Calculated density, band gap and mean nearest-neighbour distance for crystals of space group I-4

The table lists 11 crystals of space group I-4 with their density, band gap and mean nearest-neighbour distance. We calculated these values with PBEsol, using VASP. The mean atomic mass column requires no calculation. The formula alone determines it.

```
crystal,density (g/cm³),band gap (eV),mean nearest-neighbour distance (Å),mean atomic mass (u)
Sc2AlGaN4,4.025,2.70,1.9620,30.3
ZnAlGaS4,3.381,2.85,2.2770,41.5
ZnCu2SiS4,4.117,1.63,2.2046,43.6
HfSi4GeP8,4.008,0.00,2.2864,43.7
MgZnGaCuS4,3.732,1.48,2.3129,43.9
SrCaTaGaO6,6.639,4.24,2.0830,47.4
ZrHf2SiO8,8.002,4.19,1.8800,50.4
LaScAlBiO6,7.266,2.33,2.0248,51.6
BaSrNbBiO6,6.888,2.21,2.1554,62.3
ZnAu2GeTe4,7.390,0.00,2.6512,130.3
GaCuHg2Te4,7.132,0.00,2.6252,130.6
```

At 2.6512 Å, ZnAu2GeTe4 shows the largest mean nearest-neighbour distance of the set. ZrHf2SiO8 shows the smallest, with 1.8800 Å. We observe an inverse trend between the mean nearest-neighbour distance and the band gap. Exceptions may occur. Compare ZnAlGaS4 with LaScAlBiO6. The mean nearest-neighbour distance is larger for ZnAlGaS4 (2.2770 Å against 2.0248 Å). The band gap is larger for ZnAlGaS4 (2.85 eV against 2.33 eV). With mean nearest-neighbour distances of 2.2770 Å and 2.2864 Å, ZnAlGaS4 and HfSi4GeP8 are almost equal in mean nearest-neighbour distance. Their band gaps, 2.85 eV and 0.00 eV, are well apart.